The table below lists the distance to the site's neighbours and change in volume per atom of 11 point defects in crystals that contain tin, calculated with GFN1-xTB in tblite 0.8.0.

| crystal | crystal structure | defect | mean distance to neighbours (Å) | change in volume (%) |
|---|---|---|---|---|
| Si5Ge3SnC3 | P3m1 | P-doped, cell of 36 atoms | 2.298 | -1.534 |
| GeSn | zinc blende | B-doped, cell of 32 atoms | 2.165 | -4.381 |
| Si4Ge3Sn | Pmm2 | 12.5% P, +4.5% biaxial strain in the (010) plane | 2.554 | -0.640 |
| SiGe5Sn4 | Imm2 | 5% Sb | 2.640 | -0.009 |
| Si2GeSn | P3m1 | B-doped, cell of 36 atoms | 2.201 | -3.142 |
| Ge2Sn | P-3m1 | Al-doped, cell of 24 atoms | 2.496 | -7.994 |
| Si2Sn | I-4m2 | 12.5% As | 2.460 | -0.065 |
| Si3Ge5Sn2 | Imm2 | Bi-doped, cell of 30 atoms | 2.677 | 2.120 |
| Si4Ge7Sn3 | Cm | 14.3% As | 2.507 | -1.278 |
| Si3Ge2Sn | P3m1 | 25% As | 2.501 | -0.251 |
| Si3Ge4Sn | Amm2 | Sb-doped, −2% biaxial strain in the (001) plane, cell of 32 atoms | 2.630 | 0.158 |

In general, a larger distance to the site's neighbours goes with a larger change in volume per atom in this table, though not in every case. This does not hold for Si4Ge7Sn3 with 14.3% As and Si2Sn with 12.5% As. The distance to the site's neighbours of Si4Ge7Sn3 with 14.3% As is larger (2.507 Å against 2.460 Å), while its change in volume per atom is smaller (-1.278 % against -0.065 %). In the data for Al-doped Ge2Sn and P-doped Si5Ge3SnC3, too, the tendency does not hold. The distance to the site's neighbours is larger for Al-doped Ge2Sn (2.496 Å) than for P-doped Si5Ge3SnC3 (2.298 Å), yet the change in volume per atom of Al-doped Ge2Sn is smaller, with -7.994 % against -1.534 %. Al-doped Ge2Sn and Si4Ge7Sn3 with 14.3% As have nearly the same distance to the site's neighbours (2.496 Å and 2.507 Å) but clearly different values of change in volume per atom (-7.994 % and -1.278 %).